### Calculated lattice parameter a and density, crystals of space group P4/nmm that contain aluminium

For 11 crystals of space group P4/nmm that contain aluminium, the lattice parameter a and density were calculated with PET-OMat-S using UPET. The results are tabulated below. Unlike the other columns, the mean atomic mass followed directly from the formula.

<table>
<tr><th>crystal</th><th>a (Å)</th><th>mean atomic mass (u)</th><th>density (g/cm³)</th></tr>
<tr><td>CrAl</td><td>2.98</td><td>39.5</td><td>4.99</td></tr>
<tr><td>ScAlN2</td><td>3.10</td><td>25.0</td><td>4.08</td></tr>
<tr><td>AlCu2</td><td>3.63</td><td>51.4</td><td>6.26</td></tr>
<tr><td>MnAlGe</td><td>3.88</td><td>51.5</td><td>5.76</td></tr>
<tr><td>NaAlSi</td><td>4.14</td><td>26.0</td><td>2.06</td></tr>
<tr><td>NaAlGe</td><td>4.18</td><td>40.9</td><td>3.12</td></tr>
<tr><td>Al6AuSn</td><td>4.20</td><td>59.7</td><td>5.47</td></tr>
<tr><td>BaAlGeF</td><td>4.28</td><td>64.0</td><td>4.66</td></tr>
<tr><td>LaAlGe</td><td>4.38</td><td>79.5</td><td>5.67</td></tr>
<tr><td>PrAl2Au2</td><td>4.47</td><td>117.8</td><td>9.44</td></tr>
<tr><td>LaZn2AlAs</td><td>4.57</td><td>74.3</td><td>5.95</td></tr>
</table>

A higher mean atomic mass tended to go with a larger lattice parameter a in this table. AlCu2 and NaAlSi were one exception. Although AlCu2 had the higher mean atomic mass (51.4 u, against 26.0 u for NaAlSi), its lattice parameter a of 3.63 Å was smaller than the 4.14 Å of NaAlSi. For MnAlGe and NaAlGe the tendency did not hold either. The mean atomic mass was 51.5 u for MnAlGe and 40.9 u for NaAlGe, so the mean atomic mass of MnAlGe was higher. The lattice parameter a was 3.88 Å for MnAlGe and 4.18 Å for NaAlGe, so the lattice parameter a of MnAlGe was smaller. LaZn2AlAs came out with the largest lattice parameter a (4.57 Å), while CrAl had the smallest lattice parameter a (2.98 Å).